**Crystals of three elements: calculated density, Young's modulus, band gap and elastic constant C13**

For 11 crystals of three elements, the density, Young's modulus, band gap and elastic constant C13 listed here were calculated with r2SCAN, using the unnamed plane-wave code.

| crystal | structure | density (g/cm³) | Young's modulus (GPa) | band gap (eV) | C13 (GPa) |
|---|---|---|---|---|---|
| NaHgP | P6_3mc | 5.5 | 37 | 0.000 | 6.2 |
| Zn2CdTe3 | P6_3mc | 5.6 | 52 | 1.371 | 26.6 |
| TaAl2Ru3 | P4/mmm | 10.5 | 325 | 0.000 | 137.8 |
| Ti2NbAl5 | P4/mmm | 4.2 | 210 | 0.000 | 68.2 |
| Zr2RuC | P6_3/mmc | 7.9 | 211 | 0.000 | 132.4 |
| LaMg2Ge2 | P-3m1 | 4.4 | 75 | 0.000 | 39.6 |
| LuGaO3 | P6_3cm | 8.2 | 226 | 3.352 | 146.4 |
| LiBiTe2 | R-3m | 6.5 | 47 | 1.446 | 18.2 |
| ScAuO2 | R-3m | 8.2 | 121 | 2.217 | 112.9 |
| Al3InO6 | R-3 | 4.8 | 288 | 4.561 | 74.9 |
| ThNCl | P4/nmm | 8.0 | 115 | 2.823 | 60.6 |

Across the table, the elastic constant C13 is highest for LuGaO3 (146.4 GPa) and lowest for NaHgP (6.2 GPa). Broadly, the elastic constant C13 and the Young's modulus move in the same direction: the higher the one, the higher the other, with some exceptions. Against this tendency, Zr2RuC has a higher elastic constant C13 than Al3InO6 (132.4 GPa against 74.9 GPa) but a lower Young's modulus (211 GPa against 288 GPa). On average, the elastic constant C13 is 111.4 GPa for the 3 crystals that contain oxygen, against 61.2 GPa for the rest.